The table lists the net spin moments per atom of 10 crystals with the spinel structure, calculated with PBE in FLEUR. Unlike the other columns, the mean atomic mass was derived from the chemical formula rather than from the calculations.

```
crystal   net moment per atom (μB)  mean atomic mass (u)
ZnCr2Se4                      0.86                 69.32
MnIn2O4                       0.00                 49.80
CoRh2O4                       0.43                 46.96
MnGa2O4                       0.00                 36.91
CrGa2O4                       0.00                 36.49
LiMn2S4                       0.72                 35.01
Fe2CoO4                       0.71                 33.52
Cr2CuO4                       0.71                 33.08
AlNi2O4                       0.43                 29.77
LiV2O4                        0.40                 24.69
```

The net spin moment per atom and the mean atomic mass did not show any consistent trend with respect to each other in this set.